For 19 crystals of three elements we collect here the volumes per atom, obtained from calculations with MACE-MPA-0+D3(BJ) in MACE. The mean atomic mass is not a result of the calculations. It follows directly from the chemical formula.

| crystal | structure | mean atomic mass (u) | volume per atom (Å³) |
|---|---|---|---|
| HfSiO4 | F-43m | 45.10 | 23.26 |
| NaNbCl6 | P2_1/c | 41.07 | 26.08 |
| Mg3Zn5O8 | P3m1 | 32.99 | 12.03 |
| Li8TiO6 | P6_3cm | 13.29 | 9.46 |
| YAuO2 | P6_3/mmc | 79.47 | 16.73 |
| ZnSn7O8 | I4mm | 64.02 | 17.70 |
| LaInO3 | Pnma | 60.35 | 14.13 |
| In2AsP | P3m1 | 83.88 | 27.20 |
| RhAgO2 | P6_3/mmc | 60.69 | 12.88 |
| Al6WO12 | R-3 | 28.30 | 9.17 |
| Cd3Br4Cl2 | P-1 | 80.86 | 27.58 |
| SiSeS | Pban | 46.37 | 26.87 |
| Zr3GeO8 | I-42m | 39.52 | 11.22 |
| AlInAs2 | R3m | 72.91 | 25.45 |
| CuScO2 | R-3m | 35.12 | 12.80 |
| MgHf2O5 | Cmcm | 57.66 | 13.32 |
| Sb4Se3S3 | Pmc2_1 | 82.01 | 25.48 |
| InCu3O2 | P2 | 56.24 | 14.69 |
| ScAuSn | half-Heusler | 120.21 | 22.31 |

Of the crystals in the table, Cd3Br4Cl2 has the largest volume per atom, at 27.58 Å³, and Al6WO12 the smallest, at 9.17 Å³. On the whole, the mean atomic mass is higher in crystals whose volume per atom is larger, although not in every case. The tendency breaks down for SiSeS and YAuO2: SiSeS has the larger volume per atom of the two (26.87 Å³ against 16.73 Å³), yet its mean atomic mass (46.37 u) is lower than that of YAuO2 (79.47 u). The pair of NaNbCl6 and RhAgO2 also runs against the trend. The volume per atom of NaNbCl6 is larger, at 26.08 Å³ compared with 12.88 Å³ for RhAgO2, but its mean atomic mass of 41.07 u is lower than the 60.69 u found for RhAgO2. The 12 crystals that contain oxygen have a mean volume per atom of 13.95 Å³, the others one of 25.85 Å³.